### Volume per atom, density and maximum zone-centre phonon frequency without LO shift of crystals of space group P-6m2 that contain nitrogen

The volume per atom, density and maximum zone-centre phonon frequency without LO shift of 14 crystals of space group P-6m2 that contain nitrogen are collected here. Each value is the result of a calculation with rVV10 in the unnamed plane-wave code.

```
crystal,volume per atom (Å³),density (g/cm³),"max. phonon at Γ, no LO shift (cm⁻¹)"
RuBN2,12.242,4.7,991.20
Al2B2SbN3,14.623,3.4,663.26
AlN,12.867,2.6,837.58
YPbI2N,30.045,6.2,434.57
MnBN2,12.659,3.1,1094.16
CrBN2,13.157,2.9,1039.96
Al2B2AsN3,16.397,2.4,891.92
AlBPN,16.161,2.1,993.89
InBPN,18.212,3.9,718.09
Al2B2PN3,15.745,2.0,1063.93
GaN,14.288,4.9,694.23
BN,9.086,2.3,1328.71
B2PN,12.727,2.2,1322.18
FeBN2,11.236,3.5,1123.36
```

- There is a broad trend in the table. A larger volume per atom tends to go with a lower maximum zone-centre phonon frequency without LO shift, though not in every case.
- Not every crystal fits. Al2B2PN3 has the larger volume per atom (15.745 Å³, against 12.867 Å³ for AlN) but the higher maximum zone-centre phonon frequency without LO shift (1063.93 cm⁻¹, against 837.58 cm⁻¹).
- Splitting the table helps here. The 11 crystals that contain boron have a mean maximum zone-centre phonon frequency without LO shift of 1020.97 cm⁻¹, the others one of 655.46 cm⁻¹.
- With 12.867 Å³ and 12.727 Å³, AlN and B2PN have almost equal volumes per atom. Their maximum zone-centre phonon frequencies without LO shift, 837.58 cm⁻¹ and 1322.18 cm⁻¹, are clearly apart.
- The maximum zone-centre phonon frequency without LO shift is highest for BN, at 1328.71 cm⁻¹, and lowest for YPbI2N, at 434.57 cm⁻¹.